## Table of formation energy, volume per atom and effective hole mass for crystals that contain bismuth

This table contains 11 crystals that contain bismuth with their formation energy, volume per atom and effective hole mass, calculated with LDA in GPAW. The mean atomic mass listed for each crystal follows directly from its formula.

```
crystal         structure  formation energy (eV/atom)  volume per atom (Å³)  hole mass (mₑ)  mean atomic mass (u)
LaScAlBiO6             R3                      -3.163                  11.7           3.309                  51.6
MgTiBi2O6             R-3                      -2.368                  11.9           0.940                  58.6
GaBiTeO6             P312                      -1.711                  12.5           0.609                  55.8
GaBiO3           P6_3/mmc                      -1.699                  13.2           1.221                  65.3
GaBiSeO6             P312                      -1.446                  11.8           0.557                  50.4
BiTeF              P6_3mc                      -1.170                  25.4           0.365                 118.5
Ba2Mg4Bi3As            Cm                      -0.734                  30.6           0.147                 107.4
Li9BiSb2             Immm                      -0.665                  16.8           0.251                  42.9
NaLi2Bi           Heusler                      -0.565                  19.8           0.133                  61.5
TiCoBi       half-Heusler                      -0.436                  17.0           0.673                 105.3
BiAsTeSe2             R3m                      -0.149                  25.7           0.113                 113.9
```

The data show a general tendency for formation energy to fall as effective hole mass rises. The tendency does not hold for TiCoBi compared with BiTeF. Although TiCoBi has the larger effective hole mass (0.673 mₑ, against 0.365 mₑ for BiTeF), its formation energy of -0.436 eV/atom is higher than the -1.170 eV/atom of BiTeF. Mean effective hole mass: 1.327 mₑ for the 5 crystals that contain oxygen, 0.280 mₑ for the rest.

Densities from LDA are usually slightly too high, because its volumes are slightly smaller than measured.